Computed Poisson's ratio and transverse speed of sound of selected crystals of three elements

For 6 crystals of three elements, the table reports the Poisson's ratio and transverse speed of sound, computed at the PBEsol+D3(BJ) level in VASP.

```
crystal   structure  Poisson's ratio  transverse speed of sound (km/s)
ZnCd3Se4      P-43m            0.371                              1.71
Sr3BiAs       Pm-3m            0.227                              2.15
Sr3BiP        Pm-3m            0.215                              2.32
Sr3BiN        Pm-3m            0.175                              2.68
Ga4SbAs3      P-43m            0.259                              2.69
Al4As3P       P-43m            0.281                              3.44
```

Within the present data, the transverse speed of sound gives little indication of the Poisson's ratio. Sr3BiN and Ga4SbAs3 have nearly the same transverse speed of sound (2.68 km/s and 2.69 km/s) but clearly different values of the Poisson's ratio (0.175 and 0.259).

The series Sr3BiN 0.175, Sr3BiP 0.215, Sr3BiAs 0.227 shows the Poisson's ratio increasing with each substitution further down the group. The 3 crystals that contain strontium have a mean Poisson's ratio of 0.206, compared with 0.304 for the others.